The table that follows reports the mean nearest-neighbour distance and work function of 11 films with (001) faces, each calculated with PBE in VASP.

| crystal | crystal structure | film | mean nearest-neighbour distance (Å) | work function (eV) |
|---|---|---|---|---|
| CaC2(001) | Cmcm | 4.8 Å | 1.74 | 2.4 |
| TiC(001) | rock salt | 13.0 Å | 2.13 | 4.5 |
| Zr2HfCN2(001) | Immm | 19.6 Å | 2.25 | 2.4 |
| Co(001) | fcc | 3.5 Å | 2.37 | 4.6 |
| Ni3CuSn2(001) | – | 13 Å, Sn at the surface | 2.54 | 4.4 |
| WSi2(001) | I4/mmm | 7.9 Å | 2.56 | 4.5 |
| TaNbW2(001) | C2/c | 4.6 Å | 2.61 | 4.5 |
| Mo(001) | bcc | 12.6 Å | 2.66 | 3.8 |
| SnTeS(001) | F-43m | 11.3 Å | 2.70 | 5.2 |
| Nb2Mo3(001) | – | 8 Å, Nb at the surface | 2.72 | 3.9 |
| ScAg2(001) | I4/mmm | 4.5 Å | 2.97 | 4.2 |

The mean work function is 3.1 eV among the 3 crystals that contain carbon and 4.4 eV among the rest. Within this table, the work function and the mean nearest-neighbour distance show no clear relation to each other.